# Crystals that contain molybdenum compared by density, effective hole mass and effective electron mass

Calculations with rev-vdW-DF2 in Quantum ESPRESSO provided the density, effective hole mass and effective electron mass of 7 crystals that contain molybdenum, which are summarized in the table below.

| crystal | density (g/cm³) | hole mass (mₑ) | electron mass (mₑ) |
|---|---|---|---|
| MoSiH4N2 (Amm2) | 3.0 | 1.0 | 1.652 |
| MoS2 (P6_3/mmc) | 4.9 | 0.8 | 0.611 |
| WMoS4 (P-6m2) | 6.3 | 0.7 | 0.582 |
| MoSe2 (P6_3/mmc) | 6.9 | 1.0 | 0.564 |
| WMo3Se8 (P-6m2) | 7.4 | 1.0 | 0.588 |
| WMoTe2S2 (Cm) | 7.4 | 1.5 | 0.550 |
| WMo3Te2Se6 (P3m1) | 7.6 | 1.2 | 0.571 |

Of all entries, MoSiH4N2 shows the lowest density, 3.0 g/cm³, and WMo3Te2Se6 the highest, 7.6 g/cm³. When the crystals are compared pairwise, the one with the larger effective electron mass mostly has the lower density. Against this trend, WMo3Se8 has a larger effective electron mass than MoSe2 (0.588 mₑ versus 0.564 mₑ), and still the density of WMo3Se8 is higher: 7.4 g/cm³ against 6.9 g/cm³. Averaged over the 4 crystals that contain tungsten, the density is 7.2 g/cm³. For the remaining crystals the average is 4.9 g/cm³.

It should be kept in mind that these calculations do not establish whether each crystal can actually be made. Some are known only as computed structures.